## Calculated lattice parameter b and density of crystals of space group P2/m that contain sulfur

The table that follows gathers 9 crystals of space group P2/m that contain sulfur together with their lattice parameter b and density. The values are not measured but calculated, with PBE as implemented in SIESTA.

| crystal | b (Å) | density (g/cm³) |
|---|---|---|
| La4SeSO4 | 4.099 | 5.9 |
| NaCrTeS4 | 3.710 | 3.2 |
| NiReS4 | 3.411 | 6.6 |
| FeReS4 | 3.329 | 6.8 |
| ZnReS4 | 3.697 | 6.0 |
| NaCrWS4 | 3.397 | 4.6 |
| CrReS4 | 3.148 | 6.6 |
| Li2HfNiS4 | 3.495 | 4.6 |
| Pb8TeSe6S | 4.437 | 7.7 |

For these crystals, density and lattice parameter b seem to vary independently of one another. The lattice parameter b ranges from 3.148 Å for CrReS4 to 4.437 Å for Pb8TeSe6S.